Table of maximum shift of a host atom and density of states near the Fermi level for point defects in crystals that contain tellurium

Listed here are maximum shift of a host atom and density of states near the Fermi level for 17 point defects in crystals that contain tellurium. They were obtained from calculations with VASP at the rev-vdW-DF2 level.

| crystal | crystal structure | defect | max. shift of a host atom (Å) | DOS within 0.4 eV of the Fermi level (states/eV per atom) |
|---|---|---|---|---|
| PtTeSe | P3m1 | Pt-on-Te antisite, cell of 27 atoms | 0.37 | 0.33 |
| Sn2TeSe2S | Pm | Sn vacancy (next to 1 S, 3 Se and 2 Te), cell of 23 atoms | 1.25 | 0.30 |
| ZrWTe3Se | P3m1 | Te vacancy (site 3 of 3), cell of 23 atoms | 0.19 | 0.51 |
| Sc2GaAuTe5 | P3m1 | Te vacancy (site 3 of 5), cell of 35 atoms | 0.15 | 0.34 |
| NbW3Te8 | Pm | Te vacancy (site 3 of 8), cell of 23 atoms | 0.22 | 0.42 |
| PtTe | R-3m | Te interstitial, cell of 29 atoms | 2.27 | 0.45 |
| ZrMoTe2Se2 | Pm | Se-on-Te antisite (3-fold site), cell of 24 atoms | 0.15 | 0.50 |
| HfTe2 | CdI2 type | Hf vacancy, cell of 26 atoms | 0.04 | 0.40 |
| GaGe2SbTe5 | P3m1 | Ge-on-Te antisite (next to 3 Sb), cell of 36 atoms | 0.30 | 0.37 |
| VMoTe3Se | P3m1 | V vacancy, cell of 23 atoms | 0.03 | 0.39 |
| NbWTeSe3 | P3m1 | W vacancy, cell of 23 atoms | 0.30 | 0.63 |
| TaMoTe4 | P-6m2 | Te vacancy (next to 3 Mo), cell of 23 atoms | 0.09 | 0.59 |
| HfTeSe | P3m1 | Se vacancy, cell of 26 atoms | 0.33 | 0.41 |
| NbWTe4 | P-6m2 | Nb-on-Te antisite (next to 3 Nb), cell of 24 atoms | 0.24 | 0.33 |
| TiMoTe2Se2 | P3m1 | Ti vacancy, cell of 23 atoms | 0.14 | 0.33 |
| NbMoTe4 | P-6m2 | Nb vacancy, cell of 23 atoms | 0.06 | 0.35 |
| NbWTe2S2 | P-6m2 | Nb vacancy, cell of 23 atoms | 0.12 | 0.38 |

In this table the maximum shift of a host atom is largest for the Te interstitial in PtTe and smallest for the V vacancy in VMoTe3Se, with values of 2.27 Å and 0.03 Å. The maximum shift of a host atom and the density of states near the Fermi level show no consistent trend with respect to each other here.